### Computed product of resistivity and mean free path, maximum atomic spin moment and degree of spin polarisation near the Fermi level across crystals that contain silver

Here are 8 crystals that contain silver with their product of resistivity and mean free path, maximum atomic spin moment and degree of spin polarisation near the Fermi level. Every value was computed with PBEsol, and the runs were done in VASP.

```
crystal,structure,resistivity × mean free path (×10⁻¹⁶ Ω m²),max. spin moment of an atom (μB),degree of spin polarisation (%)
CoCuAg,P3m1,7.2,1.6,63.6
Al2Co2Ag,R-3m,10.3,1.3,54.2
TiAg,I4_1/amd,11.5,1.0,52.7
CoCu2Ag,P-6m2,8.4,1.7,51.9
CoAg,P3m1,9.3,1.7,48.7
TiAgPt2,P4/mmm,10.9,0.5,46.2
Co2AgIr,Pmm2,8.9,1.8,38.8
Ag2PtIr,P4/mmm,6.4,0.2,2.6
```

The largest product of resistivity and mean free path belongs to TiAg and the smallest product of resistivity and mean free path to Ag2PtIr, with 11.5 ×10⁻¹⁶ Ω m² and 6.4 ×10⁻¹⁶ Ω m² respectively. Sorting by product of resistivity and mean free path leaves the degree of spin polarisation near the Fermi level without a clear pattern.